The table below lists the longitudinal speed of sound, volume per atom, minimum optical phonon frequency and maximum zone-centre phonon frequency without LO shift of 7 crystals that contain molybdenum, all calculated with EAM in LAMMPS 22 Jul 2025.

\begin{tabular}{lrrrrr}
\hline
crystal & structure & longitudinal speed of sound (km/s) & volume per atom (Å³) & min. optical phonon at Γ (cm⁻¹) & max. phonon at Γ, no LO shift (cm⁻¹) \\
\hline
Ta5Mo3 & R32 & 4.77 & 17.35 & 80 & 280 \\
TiTa4Mo5 & P4/mmm & 5.10 & 16.64 & 54 & 243 \\
TiTaMo2 & Pmmm & 5.47 & 16.55 & 113 & 286 \\
Ta4WMo5 & P4/mmm & 5.10 & 16.54 & 55 & 228 \\
TaW3Mo & Fmm2 & 5.12 & 16.17 & 69 & 239 \\
TiMo4 & Fmmm & 6.25 & 15.95 & 82 & 283 \\
W5Mo3 & P2 & 5.58 & 15.83 & 97 & 275 \\
\hline
\end{tabular}

Broadly speaking, crystals whose volume per atom is larger mostly have a lower longitudinal speed of sound. Comparing TiTaMo2 and Ta4WMo5 shows an exception. The volume per atom is larger for TiTaMo2 (16.55 Å³) than for Ta4WMo5 (16.54 Å³). The longitudinal speed of sound, however, is higher for TiTaMo2 (5.47 km/s) than for Ta4WMo5 (5.10 km/s). The longitudinal speed of sound is highest for TiMo4 and lowest for Ta5Mo3, at 6.25 km/s and 4.77 km/s respectively.